Band gap and effective electron mass, computed for crystals of three elements

Listed here are 6 crystals of three elements with their band gap and effective electron mass. The values come from calculations with r2SCAN+D3(BJ), run in the unnamed plane-wave code. All structures were first relaxed with PBE. The mean atomic mass is not a calculated result. It follows from the chemical formula.

| crystal | mean atomic mass (u) | band gap (eV) | electron mass (mₑ) |
|---|---|---|---|
| MgZn7O8 (Pm) | 38 | 1.418 | 0.21 |
| ScInN2 (C2) | 47 | 2.175 | 0.23 |
| V3Bi3N8 (Pm) | 64 | 0.466 | 0.85 |
| Sn4Se5S3 (Cm) | 80 | 0.671 | 0.36 |
| ZnHg2Se3 (C2) | 117 | 1.329 | 0.40 |
| ZnHg2Te3 (C2) | 142 | 0.888 | 0.24 |

In this set the effective electron mass is largest for V3Bi3N8 (0.85 mₑ) and smallest for MgZn7O8 (0.21 mₑ). A larger band gap goes, on the whole, with a smaller effective electron mass. Against the trend, ScInN2 combines a larger band gap than MgZn7O8 (2.175 eV versus 1.418 eV) with a larger effective electron mass (0.23 mₑ versus 0.21 mₑ).